Films with (100) faces and their work function and density of states near the Fermi level

The work function and density of states near the Fermi level of 15 films with (100) faces were computed with LDA in VASP 6.6.1. The table collects the results.

```json
[
  {"crystal": "VO2(100)", "crystal structure": "rutile", "film": "9.1 Å", "work function (eV)": 5.990, "DOS within 0.2 eV of the Fermi level (states/eV per atom)": 0.652},
  {"crystal": "W4P3N(100)", "crystal structure": "–", "film": "11 Å, N at the surface", "work function (eV)": 5.046, "DOS within 0.2 eV of the Fermi level (states/eV per atom)": 0.616},
  {"crystal": "Cu3Sn(100)", "crystal structure": "Pmmn", "film": "6.3 Å", "work function (eV)": 4.875, "DOS within 0.2 eV of the Fermi level (states/eV per atom)": 0.362},
  {"crystal": "CrCoAs(100)", "crystal structure": "P4/nmm", "film": "7.0 Å", "work function (eV)": 4.835, "DOS within 0.2 eV of the Fermi level (states/eV per atom)": 0.950},
  {"crystal": "YIr2Si2(100)", "crystal structure": "I4/mmm", "film": "12.0 Å", "work function (eV)": 4.615, "DOS within 0.2 eV of the Fermi level (states/eV per atom)": 0.501},
  {"crystal": "CoHgPd2O4(100)", "crystal structure": "C2/m", "film": "17.7 Å", "work function (eV)": 4.497, "DOS within 0.2 eV of the Fermi level (states/eV per atom)": 0.657},
  {"crystal": "TaRe(100)", "crystal structure": "Cmmm", "film": "11.0 Å", "work function (eV)": 4.279, "DOS within 0.2 eV of the Fermi level (states/eV per atom)": 0.832},
  {"crystal": "HfAl3(100)", "crystal structure": "I4/mmm", "film": "3.9 Å", "work function (eV)": 4.223, "DOS within 0.2 eV of the Fermi level (states/eV per atom)": 0.580},
  {"crystal": "NbW(100)", "crystal structure": "Cmmm", "film": "9.6 Å", "work function (eV)": 4.175, "DOS within 0.2 eV of the Fermi level (states/eV per atom)": 1.216},
  {"crystal": "VW3Si3Ge2(100)", "crystal structure": "–", "film": "12 Å, V at the surface", "work function (eV)": 4.071, "DOS within 0.2 eV of the Fermi level (states/eV per atom)": 0.474},
  {"crystal": "Al8Co3(100)", "crystal structure": "C2/m", "film": "8.1 Å", "work function (eV)": 4.066, "DOS within 0.2 eV of the Fermi level (states/eV per atom)": 0.435},
  {"crystal": "Ti2Ta5W7(100)", "crystal structure": "–", "film": "11 Å, Ti at the surface", "work function (eV)": 4.042, "DOS within 0.2 eV of the Fermi level (states/eV per atom)": 1.090},
  {"crystal": "Al2GaAsN2(100)", "crystal structure": "I-4m2", "film": "6.8 Å", "work function (eV)": 3.877, "DOS within 0.2 eV of the Fermi level (states/eV per atom)": 0.127},
  {"crystal": "YAg2(100)", "crystal structure": "I4/mmm", "film": "5.4 Å", "work function (eV)": 3.850, "DOS within 0.2 eV of the Fermi level (states/eV per atom)": 0.806},
  {"crystal": "ZrHfC(100)", "crystal structure": "Pmn2_1", "film": "10.0 Å", "work function (eV)": 3.361, "DOS within 0.2 eV of the Fermi level (states/eV per atom)": 0.711}
]
```

We find no clear link between the density of states near the Fermi level and the work function here. The mean density of states near the Fermi level is 0.381 states/eV per atom over the 3 crystals that contain aluminium and 0.739 states/eV per atom over the remaining ones.